For each of 11 crystals of three elements, elastic constant C11 and transverse speed of sound are given. These were obtained with MACE-MPA-0+D3(BJ), run in MACE 0.3.16.

```
crystal                    C11 (GPa)  transverse speed of sound (km/s)
Na3SbS4 (I-43m)                 50.7                               1.7
TiSiO4 (F-43m)                 127.8                               3.7
Hf3SnO8 (P-43m)                389.7                               2.2
LuAl3O6 (R3)                   378.8                               4.1
Cu3AgO2 (R-3m)                 108.7                               0.9
CaZrO3 (cubic perovskite)      346.1                               4.4
CaZn3O4 (R-3m)                 242.7                               3.1
Al5AgSe8 (F-43m)                89.5                               2.1
Zr3HfO8 (R-3m)                 363.5                               3.5
NbAg3Se4 (P-43m)                52.0                               1.4
Ga4InP5 (R3m)                  136.8                               3.0
```

Where the elastic constant C11 is higher, the transverse speed of sound is usually higher as well. Compare Hf3SnO8 (elastic constant C11 389.7 GPa, transverse speed of sound 2.2 km/s) with TiSiO4 (elastic constant C11 127.8 GPa, transverse speed of sound 3.7 km/s). Hf3SnO8 has the higher elastic constant C11, yet the lower transverse speed of sound.